Comparing effective hole mass and band gap across crystals that contain phosphorus

The table gives calculated effective hole mass and band gap for 6 crystals that contain phosphorus. The calculations were done in VASP at the LAK level. All crystal structures come from an earlier relaxation with PBE. We did not need any calculation for the mean atomic mass, because it comes straight from the formula.

```
crystal        structure  hole mass (mₑ)  band gap (eV)  mean atomic mass (u)
Al3In3Sb2AsP3       P31m             0.2            0.5                    70
Al5SbAs3P            R3m             0.3            1.1                    51
Al4SbAs2P             Cm             0.3            1.5                    51
Al6GaAs6P           Imm2             0.3            2.1                    51
Al3As2P             Imm2             0.3            2.2                    44
Al2Ga3P5           I-4m2             0.3            2.3                    42
```

Looking at the band gap, the two ends are Al2Ga3P5 (2.3 eV) and Al3In3Sb2AsP3 (0.5 eV). When we compare the mean atomic mass with the band gap, we see that a higher mean atomic mass usually comes with a smaller band gap.